This table contains 12 crystals that contain oxygen with their volume per atom, density and band gap, calculated with r2SCAN in GPAW.

| crystal | volume per atom (Å³) | density (g/cm³) | band gap (eV) |
|---|---|---|---|
| Ta2O5 (I4/mmm) | 18.8 | 5.574 | 2.1 |
| KNa2CuO2 (I4mm) | 16.9 | 2.965 | 2.0 |
| TaTlO3 (Fd-3m) | 15.1 | 9.510 | 0.5 |
| HgO (rock salt) | 14.5 | 12.426 | 0.0 |
| BaSr3Ca2Mo2O12 (P-4m2) | 14.2 | 5.040 | 2.4 |
| IrWO5 (Amm2) | 12.9 | 8.359 | 0.0 |
| TiRuBi2O6 (R-3m) | 12.9 | 8.561 | 0.0 |
| Na2MgSiO4 (Pc) | 12.7 | 2.654 | 4.5 |
| Rb2NbVO6 (Fm-3m) | 12.3 | 5.548 | 0.9 |
| Zr2NbO6 (P-3m1) | 10.7 | 6.407 | 0.0 |
| ZrGeO4 (P4/nbm) | 10.3 | 6.109 | 4.1 |
| Co2CuPtO4 (P2/m) | 10.0 | 9.098 | 0.0 |

Crystals with a larger band gap tend to have a lower density. TaTlO3 and IrWO5 do not follow this tendency. The band gap of TaTlO3 is larger (0.5 eV vs. 0.0 eV), yet its density is higher than that of IrWO5 (9.510 g/cm³ vs. 8.359 g/cm³).